Below are the substitution energy and density of states near the Fermi level of 6 silver-doped crystals that contain palladium. All values were calculated at the PBEsol level with the unnamed plane-wave code.

<table>
<tr><th>crystal</th><th>crystal structure</th><th>defect</th><th>substitution energy (eV)</th><th>DOS within 0.4 eV of the Fermi level (states/eV per atom)</th></tr>
<tr><td>In3Pd2</td><td>P-3m1</td><td>Ag-doped, cell of 30 atoms</td><td>1.1</td><td>0.272</td></tr>
<tr><td>InPd</td><td>CsCl type</td><td>Ag-doped, cell of 32 atoms</td><td>0.3</td><td>0.337</td></tr>
<tr><td>NiCuPd4Sn2</td><td>Pmmm</td><td>Ag-doped, cell of 32 atoms</td><td>0.6</td><td>0.415</td></tr>
<tr><td>Sr2InPd2</td><td>C2/c</td><td>Ag-doped, cell of 30 atoms</td><td>0.9</td><td>0.469</td></tr>
<tr><td>ThPd</td><td>Pnma</td><td>Ag-doped, cell of 32 atoms</td><td>1.4</td><td>0.897</td></tr>
<tr><td>V3Pd</td><td>Pm-3n</td><td>Ag-doped, cell of 32 atoms</td><td>1.6</td><td>1.335</td></tr>
</table>

The highest substitution energy in the table belongs to Ag-doped V3Pd (1.6 eV), and the lowest to Ag-doped InPd (0.3 eV). There is a general tendency for the density of states near the Fermi level to be higher in crystals whose substitution energy is higher, with some departures. This does not hold for Ag-doped In3Pd2 and Ag-doped NiCuPd4Sn2. Although the substitution energy of Ag-doped In3Pd2 is higher (1.1 eV compared with 0.6 eV), its density of states near the Fermi level is lower (0.272 states/eV per atom compared with 0.415 states/eV per atom). A mean substitution energy of 0.8 eV is found for the 3 crystals that contain indium, compared with 1.2 eV for the remainder. All defects considered are neutral. Their energies are given for atoms exchanged with the pure elements.